### Table of density and volume per atom for crystals of space group P2_1/m

For 15 crystals of space group P2_1/m, I computed the density and volume per atom with UPET at the PET-OMAD-S level, and the results are collected in the following table. The column of mean atomic masses is derived from the formulas alone.

| crystal | density (g/cm³) | mean atomic mass (u) | volume per atom (Å³) |
|---|---|---|---|
| Si2GeN4 | 3.955 | 26 | 11.1 |
| HfSi2N4 | 5.631 | 42 | 12.2 |
| TaVO5 | 5.777 | 45 | 12.8 |
| SiGe3 | 4.647 | 61 | 22.0 |
| ZrHfS4 | 5.693 | 66 | 19.3 |
| In6S7 | 5.157 | 70 | 22.6 |
| TiPtSi2 | 8.131 | 75 | 15.3 |
| Ta3VC4 | 12.764 | 80 | 10.4 |
| CoPt3Si4 | 11.241 | 95 | 14.0 |
| In6Se7 | 6.269 | 96 | 25.3 |
| SnPbSeS | 6.978 | 109 | 26.0 |
| TaV | 12.482 | 116 | 15.4 |
| Ta2Se3 | 10.261 | 120 | 19.4 |
| In6Te7 | 6.745 | 122 | 30.0 |
| WMo | 14.961 | 140 | 15.5 |

Of the crystals in the table, WMo has the highest density (14.961 g/cm³) and Si2GeN4 the lowest (3.955 g/cm³). A higher density usually goes together with a higher mean atomic mass in this table.

The tendency does not hold for Ta3VC4 and In6Te7. The density is 12.764 g/cm³ for Ta3VC4 and 6.745 g/cm³ for In6Te7, so it is higher for Ta3VC4, whereas the mean atomic mass of Ta3VC4 (80 u) is lower than that of In6Te7 (122 u). Although the atoms of In6Te7 are heavier than those of Ta3VC4, In6Te7 has the lower density, because its volume per atom is 30.0 Å³ compared with 10.4 Å³. Averaged over the 4 crystals that contain tantalum, the density is 10.321 g/cm³. For the rest of the table, the mean is 7.219 g/cm³.